## Calculated shear modulus, bulk modulus and mean nearest-neighbour distance of crystals that contain nickel

Calculations with PBEsol in VASP provided the shear modulus, bulk modulus and mean nearest-neighbour distance for the 10 crystals that contain nickel in the following table.

| crystal | shear modulus (GPa) | bulk modulus (GPa) | mean nearest-neighbour distance (Å) |
|---|---|---|---|
| MgNi2Sb (Heusler) | 47 | 128.3 | 2.64 |
| FeNiPt2 (P4/mmm) | 107 | 244.5 | 2.63 |
| Al4NiPt2Ru (Pmmm) | 66 | 200.9 | 2.56 |
| CoNiPt (I4mm) | 115 | 245.8 | 2.49 |
| NbNi3 (P6_3/mmc) | 101 | 234.3 | 2.49 |
| AlNi (P4/mmm) | 79 | 173.2 | 2.48 |
| ZnGaNi2 (P4/mmm) | 40 | 172.8 | 2.47 |
| FeNiSi4 (P4/mmm) | 66 | 183.4 | 2.30 |
| NiS (P4_2/mmc) | 22 | 121.0 | 2.17 |
| Zn2Ni6C (Fm-3m) | 85 | 209.3 | 2.01 |

On the whole, the shear modulus follows the bulk modulus, with a higher bulk modulus usually accompanied by a higher shear modulus. This does not hold for Al4NiPt2Ru and AlNi. The bulk modulus of Al4NiPt2Ru is higher (200.9 GPa against 173.2 GPa), while its shear modulus is lower (66 GPa against 79 GPa). The bulk modulus ranges from 121.0 GPa for NiS to 245.8 GPa for CoNiPt.